## Calculated surface energy, work function and density of states near the Fermi level of films with (001) faces that contain nickel

In the table, 7 films with (001) faces that contain nickel are listed together with their surface energy, work function and density of states near the Fermi level, obtained from PBE calculations performed in Quantum ESPRESSO.

| crystal | crystal structure | film | surface energy (J/m²) | work function (eV) | DOS within 0.2 eV of the Fermi level (states/eV per atom) |
|---|---|---|---|---|---|
| Ni2AsPS2(001) | P2_1 | 11.3 Å | 0.408 | 4.922 | 0.49 |
| Ni3Sn2Sb2(001) | C2/m | 5.2 Å | 0.600 | 4.244 | 0.62 |
| HfNi(001) | Cmcm | 10.2 Å | 1.994 | 4.053 | 0.79 |
| ZrNi(001) | Cmcm | 8.1 Å | 1.877 | 3.894 | 0.96 |
| NiBi2(001) | C2/m | 10.9 Å | 0.237 | 3.991 | 0.52 |
| YNi(001) | Pnma | 5.5 Å | 1.203 | 2.980 | 0.58 |
| Ga2Ni3Sn2(001) | C2/m | 4.9 Å | 0.750 | 4.284 | 0.66 |

- The surface energies roughly follow the densities of states near the Fermi level, with the higher surface energies found mostly among the crystals of higher density of states near the Fermi level.
- This does not hold for Ni3Sn2Sb2(001) compared with YNi(001). With a higher density of states near the Fermi level, 0.62 states/eV per atom versus 0.58 states/eV per atom, Ni3Sn2Sb2(001) nonetheless has a lower surface energy, 0.600 J/m² versus 1.203 J/m².
- Of the crystals listed, ZrNi(001) has the highest density of states near the Fermi level, 0.96 states/eV per atom, and Ni2AsPS2(001) has the lowest density of states near the Fermi level, 0.49 states/eV per atom.